The table below lists the band gap and ionisation energy of 11 films that contain selenium, all calculated with PBEsol in CP2K.

| crystal | crystal structure | film | band gap (eV) | ionisation energy (eV) |
|---|---|---|---|---|
| Ga2Se3(0001) | P6_122 | 12.8 Å | 0.98 | 5.8 |
| CdSe(11-20) | NiAs type | 10.2 Å | 0.63 | 5.6 |
| Zn4Te2SeS(11-20) | P3m1 | 6.1 Å | 2.15 | 5.6 |
| CdHg2Se3(11-20) | P3m1 | 4.3 Å | 1.43 | 5.5 |
| ZnHg4Se5(11-20) | R3m | 8.5 Å | 0.75 | 5.4 |
| CdPbSe2(10-10) | P6_3mc | 7.3 Å | 1.29 | 5.3 |
| PdSeS(010) | P2_12_12_1 | 5.8 Å | 0.72 | 5.2 |
| LiAsSe2(110) | C2/m | 16.3 Å | 0.23 | 5.2 |
| Pt2Se3S(010) | Cm | 3.7 Å | 0.74 | 5.1 |
| Pb5TeSe2S2(100) | I4mm | 4.3 Å | 1.50 | 4.9 |
| Pb3Se2S(100) | Immm | 4.3 Å | 1.51 | 4.7 |

Among the crystals in the table, Ga2Se3(0001) has the highest ionisation energy, at 5.8 eV, and Pb3Se2S(100) the lowest, at 4.7 eV. Sorting the crystals by ionisation energy reveals no consistent pattern in their band gap.